For 7 films with (11-20) faces that contain nitrogen, the electron affinity and minimum direct gap were computed with LDA. The program used was CP2K 2026.2. The table summarises the results. These calculations start from crystal structures that had been relaxed with r2SCAN.

| crystal | crystal structure | film | electron affinity (eV) | minimum direct gap (eV) |
|---|---|---|---|---|
| AlBN2(11-20) | P3m1 | 7.1 Å | 2.7 | 2.6 |
| ZnGeN2(11-20) | R3m | 4.8 Å | 5.3 | 0.8 |
| GaInAsN(11-20) | R3m | 3.6 Å | 4.0 | 1.6 |
| GaAlN2(11-20) | R3m | 9.4 Å | 3.9 | 2.1 |
| CdSiSbN(11-20) | P3m1 | 3.9 Å | 3.5 | 1.8 |
| In3P2N(11-20) | P3m1 | 3.9 Å | 4.1 | 1.6 |
| ScAl2InN4(11-20) | P3m1 | 8.3 Å | 3.6 | 1.5 |

Among these crystals, the minimum direct gap is largest for AlBN2(11-20) and smallest for ZnGeN2(11-20), with values of 2.6 eV and 0.8 eV respectively. In most cases, a crystal whose electron affinity is larger has a minimum direct gap that is smaller.

The trend does not hold for GaInAsN(11-20) and ScAl2InN4(11-20). Although the electron affinity of GaInAsN(11-20) is larger (4.0 eV compared with 3.6 eV), its minimum direct gap of 1.6 eV is larger than the 1.5 eV of ScAl2InN4(11-20). Of the crystals in the table, 3 contain aluminium. Their mean minimum direct gap is 2.1 eV, whereas the remaining crystals have a mean of 1.5 eV.